The table gives Poisson's ratio, minimum optical phonon frequency, elastic constant C13 and bulk modulus for 7 crystals that contain selenium, calculated with PBE+D3(BJ) in VASP.

```
crystal   structure  Poisson's ratio  min. optical phonon at Γ (cm⁻¹)  C13 (GPa)  bulk modulus (GPa)
Re2Se3S       P-3m1           0.1971                               17         31                43.6
NbTeSe       P6_3mc           0.2854                               20          9                45.6
Ga2TeSe        P3m1           0.2459                               20         13                29.2
GaSe       P6_3/mmc           0.2437                               20         10                31.1
Hf2Se3S        P3m1           0.2089                               24          9                37.8
Sn2SeS3        P3m1           0.2403                               29         15                35.4
Zr3HfSe8      P-3m1           0.1980                               61          8                35.7
```

Poisson's ratio and bulk modulus show no clear relation in this table.